## Calculated Fermi velocities of crystals of three elements

The table covers 12 crystals of three elements. Their Fermi velocities were obtained from calculations with r2SCAN+D3(BJ) in VASP. Structure relaxation was done separately, with r2SCAN, before these calculations. No calculation is involved in the mean atomic mass. It is fixed by the formula.

| crystal | structure | mean Fermi velocity (×10⁵ m/s) | mean atomic mass (u) |
|---|---|---|---|
| InBSb2 | P3m1 | 4.394 | 92 |
| CuPbS2 | P4/mmm | 5.033 | 84 |
| GaAuTe2 | C2/m | 8.439 | 130 |
| GePb2C | R3m | 5.654 | 125 |
| CuPbSe2 | P4/mmm | 5.220 | 107 |
| Cu2AgSn | P-6m2 | 9.891 | 88 |
| InBBi2 | R3m | 6.669 | 136 |
| InAgSn | P3m1 | 10.682 | 114 |
| Li2GaAu | F-43m | 10.815 | 70 |
| AlCuAg | I4mm | 11.489 | 66 |
| CaSiGe | R3m | 4.144 | 47 |
| InBSb2 | R3m | 4.383 | 92 |

The mean atomic mass does not follow the Fermi velocity in any clear way. The 3 crystals that contain silver have a mean Fermi velocity of 10.687 ×10⁵ m/s. For the others, the mean is 6.083 ×10⁵ m/s.